# Shear modulus and band gap of crystals that contain oxygen

In this exercise we look at 17 crystals that contain oxygen. Their shear modulus and band gap were calculated with r2SCAN, using the unnamed code, and are listed in the table. Whether each of these crystals can be made is not shown by calculations of this kind, and a few of them exist only on paper.

| crystal | structure | shear modulus (GPa) | band gap (eV) |
|---|---|---|---|
| MnCO3 | R-3c | 47.49 | 3.45 |
| CaHgO2 | R-3m | 16.92 | 2.82 |
| LuGaO3 | P6_3cm | 86.96 | 3.35 |
| Mg2NbO3 | P-3m1 | 133.73 | 0.00 |
| WO3 | ReO3 type | 137.96 | 0.94 |
| GeO2 | Pbcn | 148.65 | 2.81 |
| ZrSiN2O | P2_1 | 40.72 | 3.65 |
| La2MnNiO6 | R-3 | 75.87 | 1.66 |
| GeO2 | P4_12_12 | 25.77 | 4.20 |
| K3NaS2O8 | P-3m1 | 23.46 | 6.37 |
| WMo3O12 | Im-3m | 126.70 | 0.34 |
| LaTaO4 | P2/c | 63.15 | 4.44 |
| WO3 | P6/mmm | 122.89 | 0.97 |
| LaInCu2O4 | C2/m | 27.27 | 1.48 |
| VO2 | rutile | 123.02 | 0.00 |
| Th2SiGeO8 | I-4m2 | 57.52 | 5.12 |
| Si2GeSnO8 | C2 | 23.40 | 4.15 |

At the top of the range of shear modulus is GeO2 (Pbcn) with 148.65 GPa. At the bottom is CaHgO2 with 16.92 GPa. A higher shear modulus mostly goes with a smaller band gap in this table. The tendency does not hold for Th2SiGeO8 and CaHgO2: Th2SiGeO8 has the higher shear modulus, 57.52 GPa against 16.92 GPa, but a larger band gap, 5.12 eV against 2.82 eV.